Calculated estimated Vickers hardness and transverse speed of sound of crystals that contain aluminium

For 8 crystals that contain aluminium, the estimated Vickers hardness and transverse speed of sound were determined by calculation. The method was PBEsol and the code was Quantum ESPRESSO.

| crystal | estimated Vickers hardness (GPa) | transverse speed of sound (km/s) |
|---|---|---|
| AlGa3In2N6 (P31m) | 13 | 3.738 |
| Al4PN3 (R3m) | 10 | 4.752 |
| AlGaPN (P3m1) | 8 | 3.674 |
| AlGa3P4 (P-4m2) | 8 | 3.714 |
| AlGa2As2P (P3m1) | 7 | 3.182 |
| Al2GaBSb4 (Pmm2) | 5 | 2.629 |
| Al3GaSb2As2 (P-4m2) | 5 | 2.792 |
| AlInAs2 (Pmn2_1) | 5 | 2.616 |

In broad terms, the estimated Vickers hardness tends to be higher where the transverse speed of sound is higher. One exception is Al4PN3 relative to AlGa3In2N6. The transverse speed of sound is 4.752 km/s for Al4PN3 and 3.738 km/s for AlGa3In2N6, but the estimated Vickers hardness of Al4PN3, 10 GPa, is lower than the 13 GPa of AlGa3In2N6. Values of the transverse speed of sound range from 2.616 km/s for AlInAs2 to 4.752 km/s for Al4PN3.